**Table of mean nearest-neighbour distance, band gap and formation energy for crystals of space group R3**

The table below holds mean nearest-neighbour distance, band gap and formation energy for 8 crystals of space group R3. All values were calculated with HSE06 using the unnamed plane-wave code.

| crystal | mean nearest-neighbour distance (Å) | band gap (eV) | formation energy (eV/atom) |
|---|---|---|---|
| HfZn2SiO6 | 1.86 | 5.35 | -2.44 |
| TiZn2GeO6 | 1.89 | 4.39 | -2.04 |
| TiZn2SnO6 | 1.96 | 4.47 | -2.03 |
| TiZn2PbO6 | 1.96 | 3.40 | -1.75 |
| LiTa2AgO6 | 1.99 | 3.99 | -2.42 |
| HfZn2SnO6 | 2.03 | 4.26 | -2.11 |
| Ru4Si3Ge | 2.38 | 0.69 | -0.75 |
| Mg2SiGeSe6 | 2.50 | 1.07 | -0.62 |

The largest mean nearest-neighbour distance belongs to Mg2SiGeSe6 (2.50 Å) and the smallest to HfZn2SiO6 (1.86 Å). In most rows a larger band gap goes with a smaller mean nearest-neighbour distance. Counterexample: band gap of HfZn2SnO6 is larger than that of TiZn2PbO6 (4.26 eV, 3.40 eV), yet the mean nearest-neighbour distance of HfZn2SnO6 is larger (2.03 Å, 1.96 Å).